## Comparing mean nearest-neighbour distance and ionisation energy in single layers

Let me start with what is in the table: 17 single layers and their mean nearest-neighbour distance and ionisation energy, each value from a VASP calculation with rSCAN.

```
crystal        mean nearest-neighbour distance (Å)  ionisation energy (eV)
ZnCl2                                       2.4596                    8.24
PtO2                                        2.0336                    7.39
PbI2                                        3.2584                    6.74
SnSeS                                       2.6240                    6.55
GaS                                         2.3314                    6.49
SnPbI2Br2                                   3.0840                    6.44
GaInSe2                                     2.5625                    6.01
ZrTe2                                       2.9324                    5.99
MoSeS                                       2.4424                    5.87
AlB3N4                                      1.4916                    5.86
InTe                                        2.8262                    5.69
MoSe2                                       2.5300                    5.61
WMoSe4                                      2.5302                    5.49
AlAs                                        2.3401                    5.46
Zr2Hf2Te3Se4S                               2.6849                    5.30
PtTe2                                       2.6918                    4.98
MnBiSbTe4                                   2.9773                    4.93
```

Here the ionisation energy doesn't say much about the mean nearest-neighbour distance, and the two don't line up in any clear way. On average, the 5 crystals that contain tellurium come to an ionisation energy of 5.38 eV, while the remaining crystals average 6.35 eV.

Now GaS and SnPbI2Br2 are almost equal in ionisation energy, 6.49 eV and 6.44 eV, yet their mean nearest-neighbour distance differs clearly, 2.3314 Å against 3.0840 Å. If we look down the ionisation energy column, ZnCl2 has the highest ionisation energy, 8.24 eV, while MnBiSbTe4 has the lowest ionisation energy, 4.93 eV.